### Calculated density, net spin moment per atom and mean nearest-neighbour distance of crystals of space group Amm2

For 20 crystals of space group Amm2, the table gives density, net spin moment per atom and mean nearest-neighbour distance as calculated with PBE in VASP. Calculated with PBE, volumes are usually a little larger than measured and densities a little smaller. These results say nothing about whether every crystal listed can be made. Some of them exist only on paper.

| crystal | density (g/cm³) | net moment per atom (μB) | mean nearest-neighbour distance (Å) |
|---|---|---|---|
| CaVSeO2 | 4.2 | 0.200 | 2.131 |
| MnCd3S4 | 4.3 | 0.625 | 2.492 |
| Cd3CoSe2S2 | 5.0 | 0.375 | 2.476 |
| Cd3CoSe4 | 5.4 | 0.375 | 2.547 |
| CdCuSn2O4 | 6.2 | 0.123 | 2.102 |
| Ba2NbFeO6 | 6.2 | 0.428 | 2.145 |
| BaCaRu2O6 | 6.3 | 0.374 | 2.105 |
| NaLaRu2O6 | 6.4 | 0.136 | 2.086 |
| AlFeBi2O6 | 6.8 | 0.500 | 1.899 |
| MnFe3Ni2B6 | 6.9 | 0.520 | 1.969 |
| Mn3CoNi2P3 | 7.0 | 0.852 | 2.250 |
| FeCoB2 | 7.2 | 0.197 | 1.967 |
| Al4Co2NiPt | 7.9 | 0.222 | 2.507 |
| IrWO5 | 8.1 | 0.000 | 1.907 |
| MnFeCoPd | 8.6 | 2.175 | 2.519 |
| Fe3Ni2IrB6 | 8.9 | 0.217 | 1.977 |
| MnFeNi3Pd3 | 9.6 | 1.198 | 2.587 |
| Co5Ir | 11.6 | 1.382 | 2.488 |
| MnFeNi3PdPt2 | 12.3 | 1.219 | 2.590 |
| Mn2Fe3Ni3Pt4 | 12.8 | 1.591 | 2.623 |

In most cases, the crystals with the larger net spin moment per atom also have the larger mean nearest-neighbour distance. Exceptions exist. For AlFeBi2O6, the net spin moment per atom is 0.500 μB and the mean nearest-neighbour distance 1.899 Å, for CaVSeO2 they are 0.200 μB and 2.131 Å, so the net spin moment per atom of AlFeBi2O6 is larger while its mean nearest-neighbour distance is smaller. MnFeCoPd has the largest net spin moment per atom, 2.175 μB, and IrWO5 the smallest, 0.000 μB. For the 3 crystals that contain palladium, the mean net spin moment per atom is 1.531 μB. For the rest it is 0.477 μB.